## Table of transverse speed of sound, maximum zone-centre phonon frequency without LO shift, density and elastic constant C13 for crystals of four elements

For 18 crystals of four elements we calculated the transverse speed of sound, maximum zone-centre phonon frequency without LO shift, density and elastic constant C13 with r2SCAN in the unnamed plane-wave code, and the results are gathered in the table below. Calculations of this kind do not tell us whether all of these crystals can actually be made, and some of them exist only on paper.

| crystal | transverse speed of sound (km/s) | max. phonon at Γ, no LO shift (cm⁻¹) | density (g/cm³) | C13 (GPa) |
|---|---|---|---|---|
| Cs2TaNbO6 (P4/mmm) | 4.097 | 659.86 | 7.6 | 99.51 |
| Ti2MoCN2 (I4/mmm) | 5.361 | 625.44 | 6.5 | 130.39 |
| Zn3TeSeS (P3m1) | 2.386 | 325.74 | 5.1 | 35.07 |
| HfTi3Al2C2 (P3m1) | 4.567 | 636.26 | 5.7 | 64.76 |
| YScInN3 (P3m1) | 4.188 | 604.18 | 6.3 | 93.41 |
| WMoSi2Ge2 (P4/mmm) | 4.347 | 427.88 | 9.4 | 89.60 |
| HfTaNb2N4 (P-6m2) | 4.176 | 658.27 | 11.5 | 155.13 |
| GaIn5SbP5 (P3m1) | 2.526 | 343.81 | 4.8 | 33.27 |
| HfNb2CN2 (P-3m1) | 4.114 | 654.62 | 9.9 | 200.43 |
| TiAl2Mo3C2 (P3m1) | 4.440 | 675.36 | 6.5 | 130.82 |
| ZrNb2MoN4 (P-6m2) | 4.518 | 640.27 | 8.2 | 176.96 |
| ZrHf2CN2 (P-3m1) | 4.046 | 619.26 | 11.2 | 154.76 |
| AlGaBAs3 (P3m1) | 3.453 | 632.44 | 4.6 | 40.57 |
| Zn2Hg2SeS3 (P3m1) | 1.846 | 325.57 | 6.3 | 44.29 |
| ZrNbMoC2 (R3m) | 4.129 | 620.96 | 7.6 | 136.22 |
| SrMnTeO6 (P312) | 3.269 | 699.58 | 5.0 | 59.19 |
| HfTiAsC (P4/mmm) | 3.572 | 474.07 | 8.5 | 55.01 |
| NbW2CN2 (P-6m2) | 4.346 | 694.97 | 13.3 | 190.93 |

There is a general tendency for the elastic constant C13 to be higher in crystals whose density is higher, with some exceptions. The tendency does not hold for HfTiAsC and Ti2MoCN2. Although the density of HfTiAsC is higher (8.5 g/cm³ against 6.5 g/cm³), its elastic constant C13 is lower than that of Ti2MoCN2 (55.01 GPa against 130.39 GPa). Of all the crystals in the table, HfNb2CN2 has the highest elastic constant C13 at 200.43 GPa, while GaIn5SbP5 has the lowest at 33.27 GPa. For the 7 crystals that contain nitrogen, the elastic constant C13 averages 157.43 GPa, whereas the other crystals come to 71.66 GPa on average.